### Calculated outward shift of the neighbours and maximum shift of a host atom of bromine vacancies

Using UPET 0.3.1 with PET-OMat-S+D3(BJ), we calculated the outward shift of the neighbours and maximum shift of a host atom of 12 bromine vacancies. Here are the numbers.

```json
[
  {"crystal": "AgBr", "crystal structure": "rock salt", "defect": "Br vacancy, cell of 31 atoms", "mean outward shift of neighbours (Å)": -0.829, "max. shift of a host atom (Å)": 0.83},
  {"crystal": "Na2ZnBr4", "crystal structure": "Pnma", "defect": "Br vacancy (site 1 of 3), cell of 27 atoms", "mean outward shift of neighbours (Å)": -0.157, "max. shift of a host atom (Å)": 0.16},
  {"crystal": "ThCa2HfBr12", "crystal structure": "Pmm2", "defect": "Br vacancy (site 8 of 8), cell of 31 atoms", "mean outward shift of neighbours (Å)": -0.018, "max. shift of a host atom (Å)": 0.70},
  {"crystal": "Li2IBr", "crystal structure": "P3m1", "defect": "Br vacancy, cell of 35 atoms", "mean outward shift of neighbours (Å)": 0.035, "max. shift of a host atom (Å)": 0.12},
  {"crystal": "CsCaBr3", "crystal structure": "P6_3/mmc", "defect": "Br vacancy, cell of 29 atoms", "mean outward shift of neighbours (Å)": 0.066, "max. shift of a host atom (Å)": 0.32},
  {"crystal": "SbSBr", "crystal structure": "Pnma", "defect": "Br vacancy, cell of 23 atoms", "mean outward shift of neighbours (Å)": 0.081, "max. shift of a host atom (Å)": 0.10},
  {"crystal": "K4Br3Cl", "crystal structure": "Im-3m", "defect": "Br vacancy, cell of 31 atoms", "mean outward shift of neighbours (Å)": 0.085, "max. shift of a host atom (Å)": 0.32},
  {"crystal": "ZrBrN", "crystal structure": "Pmmn", "defect": "Br vacancy, cell of 23 atoms", "mean outward shift of neighbours (Å)": 0.093, "max. shift of a host atom (Å)": 0.13},
  {"crystal": "BeBr2", "crystal structure": "Ibam", "defect": "Br vacancy, cell of 29 atoms", "mean outward shift of neighbours (Å)": 0.104, "max. shift of a host atom (Å)": 0.34},
  {"crystal": "NaBr", "crystal structure": "R-3m", "defect": "Br vacancy, +1.5% biaxial strain in the (111) plane, cell of 31 atoms", "mean outward shift of neighbours (Å)": 0.149, "max. shift of a host atom (Å)": 0.15},
  {"crystal": "GaSBr", "crystal structure": "Pmmn", "defect": "Br vacancy, cell of 23 atoms", "mean outward shift of neighbours (Å)": 0.242, "max. shift of a host atom (Å)": 0.25},
  {"crystal": "LiSbBr4", "crystal structure": "R-3m", "defect": "Br vacancy (next to 3 Li), cell of 23 atoms", "mean outward shift of neighbours (Å)": 0.359, "max. shift of a host atom (Å)": 2.40}
]
```

The maximum shift of a host atom does not follow the outward shift of the neighbours in any obvious way here. For the outward shift of the neighbours, the range runs from -0.829 Å for the Br vacancy in AgBr up to 0.359 Å for the Br vacancy in LiSbBr4.